### Crystals of space group P-6m2: volume per atom, formation energy and density

Using the unnamed code at the r2SCAN level, we obtained the volume per atom, formation energy and density of 8 crystals of space group P-6m2, as listed below. Only the mean atomic mass is derived from the formula, not from the calculations.

| crystal | volume per atom (Å³) | formation energy (eV/atom) | density (g/cm³) | mean atomic mass (u) |
|---|---|---|---|---|
| CaLiY6 | 32.906 | 0.1852 | 3.66 | 73 |
| Ca3TiBi2C | 25.980 | −0.3285 | 5.46 | 85 |
| Sr4Al3GaGe4 | 25.323 | −0.5756 | 4.33 | 66 |
| ZrWSi2 | 17.330 | −0.2121 | 7.93 | 83 |
| Ti12In2SiSn | 17.304 | −0.2853 | 5.70 | 59 |
| Ir9Mo | 14.365 | 0.0082 | 21.11 | 183 |
| Pd2Ru2SiGe | 13.883 | −0.1490 | 10.28 | 86 |
| HfGeN2 | 12.569 | −0.3718 | 9.22 | 70 |

Crystals with a larger volume per atom tend to have a lower density. Exceptions do occur. Ir9Mo has a larger volume per atom than HfGeN2 (14.365 Å³ against 12.569 Å³), yet its density is higher (21.11 g/cm³ against 9.22 g/cm³).

Despite occupying more volume per atom, Ir9Mo exceeds HfGeN2 in density. Its atoms weigh 183 u on average, compared with 70 u for HfGeN2, and since density is mean atomic mass over volume per atom, this larger mass decides the comparison. At 21.11 g/cm³, the density of Ir9Mo is the highest in the table. That of CaLiY6, 3.66 g/cm³, is the lowest.